Computed Drude plasma energy and heat capacity at 300 K of crystals of space group P6_3/mmc

Listed are 7 crystals of space group P6_3/mmc with their Drude plasma energy and heat capacity at 300 K, all calculated with PBEsol as implemented in VASP 6.6.1.

| crystal | Drude plasma energy (eV) | isobaric heat capacity at 300 K (J/(K·mol of atoms)) |
|---|---|---|
| ReB2 | 6.1 | 15.68 |
| Ca | 3.0 | 25.65 |
| Ag | 9.0 | 25.36 |
| Au | 8.7 | 25.78 |
| La | 4.1 | 25.84 |
| Mg2Sn | 6.0 | 25.48 |
| Pt | 6.9 | 25.93 |

The Drude plasma energy and the heat capacity at 300 K show no clear relation in this table.